### Crystals of space group P2_1/m: volume per atom and density of states near the Fermi level

The volume per atom and density of states near the Fermi level in this table came from r2SCAN calculations run in VASP, one for each of the 11 crystals of space group P2_1/m.

| crystal | volume per atom (Å³) | DOS within 0.2 eV of the Fermi level (states/eV per atom) |
|---|---|---|
| RuMo3 | 15.3 | 0.84 |
| CoNiB2 | 7.8 | 0.44 |
| CuSnO2 | 13.1 | 0.44 |
| Cu2Pt | 13.0 | 0.40 |
| HfNbSiGe | 16.7 | 0.39 |
| HfWSiGe | 16.2 | 0.39 |
| Cu2PdSn | 14.8 | 0.34 |
| Ag2PdSn | 17.8 | 0.33 |
| PdPtSiGe | 15.7 | 0.26 |
| HfTiSi2 | 15.9 | 0.25 |
| BaSb2 | 36.2 | 0.10 |

We saw density of states near the Fermi level run against volume per atom in the main, so that a larger volume per atom usually went with a lower density of states near the Fermi level. Take RuMo3 and Cu2Pt. RuMo3 had a larger volume per atom (15.3 Å³ vs. 13.0 Å³) but a higher density of states near the Fermi level (0.84 states/eV per atom vs. 0.40 states/eV per atom), which went against the trend. Looking down the volume per atom column, BaSb2 came out on top with 36.2 Å³, while CoNiB2 was at the other end with 7.8 Å³.